## Calculated minimum direct gaps of crystals of two elements

Using PySCF 2.15.1 at the HSE06 level, we obtain the minimum direct gaps for 10 crystals of two elements. The table below summarizes them. We take the crystal structures from relaxations carried out beforehand with r2SCAN+rVV10. Unlike the other columns, the mean atomic mass requires no calculation, since the formula determines it.

| crystal | minimum direct gap (eV) | mean atomic mass (u) |
|---|---|---|
| BN (P-6m2) | 5.826 | 12 |
| SiC (P-6m2) | 2.733 | 20 |
| TiS2 (CdI2 type) | 1.097 | 37 |
| GeS (Pnma) | 1.724 | 52 |
| GeSe (Pnma) | 1.404 | 76 |
| SnSe (Pnma) | 1.412 | 99 |
| PbS (P6_3mc) | 0.781 | 120 |
| TlI (CsCl type) | 2.403 | 166 |
| TlI (rock salt) | 2.435 | 166 |
| TlI (P6_3/mmc) | 3.263 | 166 |

Across the table, the mean atomic mass and the minimum direct gap vary without a recognizable pattern. For the 3 crystals that contain sulfur, the minimum direct gap averages 1.201 eV. The remaining crystals average 2.782 eV.